Table of minimum direct gaps for crystals that contain sulfur

The table lists the minimum direct gaps of 9 crystals that contain sulfur, calculated with PBE+D3 in Quantum ESPRESSO. We relax all structures with PBE before these calculations. Unlike the other columns, the mean atomic mass follows from the formula rather than from the calculations.

```
crystal       structure  minimum direct gap (eV)  mean atomic mass (u)
Zn2SeS            P-4m2                     1.48                 60.45
CdS                 R3m                     1.04                 72.23
CdS            wurtzite                     1.08                 72.23
CdSO4            Pmn2_1                     3.24                 34.74
Mg2SeS             P3m1                     2.76                 39.91
NaS               P-62m                     1.65                 27.52
Cu3BiS3      P2_12_12_1                     0.63                 70.83
InPS4               I-4                     2.44                 45.67
Zn3Cd2Se2S3         R3m                     0.67                 67.51
```

In general, where the mean atomic mass is higher, the minimum direct gap is smaller. The trend fails for CdS (wurtzite) against Zn3Cd2Se2S3: CdS (wurtzite) leads in mean atomic mass (72.23 u against 67.51 u), but its minimum direct gap is larger (1.08 eV against 0.67 eV). CdSO4 has the largest minimum direct gap in the table, at 3.24 eV, and Cu3BiS3 the smallest, at 0.63 eV.